**On the change in volume per atom and distance to the site's neighbours of point defects in crystals that contain tin**

The following table gives calculated values of the change in volume per atom and distance to the site's neighbours for 12 point defects in crystals that contain tin. All calculations were carried out with PBEsol in GPAW 26.7.0.

```
crystal,crystal structure,defect,change in volume (%),mean distance to neighbours (Å)
Li2Sn5,P4/mbm,"Au-doped, cell of 28 atoms",0.866,3.11
CuSn,NiAs type,25% Au,5.484,2.78
GeSn,R-3m,"In-doped, cell of 28 atoms",-0.163,2.66
Sn3TeSe2,P-3m1,"Sb-doped, cell of 24 atoms",-0.862,3.04
Fe3Sn,P6_3/mmc,25% Pb,1.764,2.73
SnPb3Te4,R3m,"Bi-doped, cell of 32 atoms",0.296,3.21
Fe2GeSn,P-6m2,16.7% Ga,-1.680,2.61
Si3Ge4Sn3,Cm,"Al-doped, cell of 30 atoms",0.560,2.58
Si3Ge5Sn3C,P3m1,"P-doped, cell of 36 atoms",-0.420,2.43
RuSn2,I4/mcm,6.25% As,-1.154,3.17
CuAg2Sn,Pm,25% Au,2.367,2.90
Si3Ge3Sn2,P3m1,"16.7% Al, −1.5% biaxial strain in the (0001) plane",1.231,2.52
```

The values of the change in volume per atom spanned the range between Fe2GeSn with 16.7% Ga, with -1.680 %, and CuSn with 25% Au, with 5.484 %. Across these crystals, the distance to the site's neighbours did not follow the change in volume per atom in any recognisable way.